Below are the band gap and volume per atom of 9 crystals of space group I-4m2 that contain oxygen. None of these numbers comes from experiment. They were all calculated in SIESTA 5.4.2 at the PBEsol level.

\begin{tabular}{lrr}
\hline
crystal & band gap (eV) & volume per atom (Å³) \\
\hline
Li2NiCuO4 & 0.00 & 8.3 \\
Li2MgZrO4 & 3.01 & 10.0 \\
Hf2TiSiO8 & 3.72 & 11.4 \\
NbVO4 & 0.00 & 12.0 \\
TiNbO4 & 0.00 & 12.2 \\
ZrWO4 & 0.00 & 12.5 \\
FeSbO4 & 0.96 & 12.8 \\
ZrTiO4 & 2.23 & 12.8 \\
ZrSnO4 & 2.89 & 14.4 \\
\hline
\end{tabular}

Look at the band gap and volume per atom columns side by side. No clear trend appears in this set.